## Surface energy and mean nearest-neighbour distance of films with (0001) faces

We consider 14 films with (0001) faces. Their surface energy and mean nearest-neighbour distance were calculated with GPAW 26.7.0 at the r2SCAN level and are listed below.

```json
[
  {"crystal": "B(0001)", "crystal structure": "R-3m", "film": "4.2 Å", "surface energy (J/m²)": 3.658, "mean nearest-neighbour distance (Å)": 1.70},
  {"crystal": "HfC(0001)", "crystal structure": "P6_3/mmc", "film": "7.0 Å", "surface energy (J/m²)": 1.752, "mean nearest-neighbour distance (Å)": 2.22},
  {"crystal": "CrSi2(0001)", "crystal structure": "P6_222", "film": "8.4 Å", "surface energy (J/m²)": 1.980, "mean nearest-neighbour distance (Å)": 2.39},
  {"crystal": "Cu(0001)", "crystal structure": "hcp", "film": "16.5 Å", "surface energy (J/m²)": 1.523, "mean nearest-neighbour distance (Å)": 2.53},
  {"crystal": "Te(0001)", "crystal structure": "P3_121", "film": "4.0 Å", "surface energy (J/m²)": 0.388, "mean nearest-neighbour distance (Å)": 2.58},
  {"crystal": "Cu3Sn(0001)", "crystal structure": "P6_3/mmc", "film": "8.5 Å", "surface energy (J/m²)": 1.017, "mean nearest-neighbour distance (Å)": 2.61},
  {"crystal": "Al(0001)", "crystal structure": "P6_3/mmc", "film": "16.2 Å", "surface energy (J/m²)": 0.954, "mean nearest-neighbour distance (Å)": 2.82},
  {"crystal": "Ag(0001)", "crystal structure": "hcp", "film": "9.5 Å", "surface energy (J/m²)": 0.929, "mean nearest-neighbour distance (Å)": 2.89},
  {"crystal": "AgAu2(0001)", "crystal structure": "CdI2 type", "film": "7.0 Å", "surface energy (J/m²)": 0.751, "mean nearest-neighbour distance (Å)": 2.90},
  {"crystal": "Ge(0001)", "crystal structure": "hcp", "film": "7.5 Å", "surface energy (J/m²)": 0.516, "mean nearest-neighbour distance (Å)": 2.92},
  {"crystal": "Zr(0001)", "crystal structure": "P6/mmm", "film": "8.3 Å", "surface energy (J/m²)": 2.178, "mean nearest-neighbour distance (Å)": 2.98},
  {"crystal": "Li(0001)", "crystal structure": "hcp", "film": "20.0 Å", "surface energy (J/m²)": 0.496, "mean nearest-neighbour distance (Å)": 3.03},
  {"crystal": "Na3Sb(0001)", "crystal structure": "P6_3/mmc", "film": "4.8 Å", "surface energy (J/m²)": 0.305, "mean nearest-neighbour distance (Å)": 3.05},
  {"crystal": "Na3Bi(0001)", "crystal structure": "P6_3/mmc", "film": "9.6 Å", "surface energy (J/m²)": 0.276, "mean nearest-neighbour distance (Å)": 3.14}
]
```

In general, a higher surface energy goes together with a smaller mean nearest-neighbour distance. Not every pair follows this pattern. For Zr(0001) the surface energy is 2.178 J/m² and for Te(0001) it is 0.388 J/m², so Zr(0001) has the higher surface energy, yet the mean nearest-neighbour distance of Zr(0001), 2.98 Å, is larger than the 2.58 Å of Te(0001). The mean nearest-neighbour distance ranges from 1.70 Å for B(0001) to 3.14 Å for Na3Bi(0001).